The formation energy, entropy at 298 K, linear thermal expansion coefficient at 300 K and heat capacity at 300 K of crystals of space group P-3m1

The following table gives the formation energy, entropy at 298 K, linear thermal expansion coefficient at 300 K and heat capacity at 300 K of 6 crystals of space group P-3m1. Every value in it was calculated with PBEsol in VASP 6.6.1.

| crystal | formation energy (eV/atom) | entropy at 298 K (J/(K·mol of atoms)) | linear thermal expansion at 300 K (×10⁻⁶/K) | isobaric heat capacity at 300 K (J/(K·mol of atoms)) |
|---|---|---|---|---|
| TaMoC2 | −0.119 | 20 | 6 | 19.84 |
| AlIn2N3 | −0.256 | 20 | 10 | 20.50 |
| SrMg2As2 | −0.960 | 33 | 13 | 23.73 |
| Cu3Pt2 | 0.152 | 39 | 8 | 24.51 |
| Sc3Au2Pt | −0.948 | 46 | 14 | 25.25 |
| CsRb2I3 | −1.645 | 60 | 54 | 27.54 |

Where the formation energy is higher, the linear thermal expansion coefficient at 300 K is mostly smaller. Not every pair fits. For Cu3Pt2 and TaMoC2 the formation energy is 0.152 eV/atom and −0.119 eV/atom, the linear thermal expansion coefficient at 300 K 8 ×10⁻⁶/K and 6 ×10⁻⁶/K, so Cu3Pt2 has the larger linear thermal expansion coefficient at 300 K in spite of its higher formation energy. I find the highest formation energy for Cu3Pt2, at 0.152 eV/atom, and the lowest for CsRb2I3, at −1.645 eV/atom.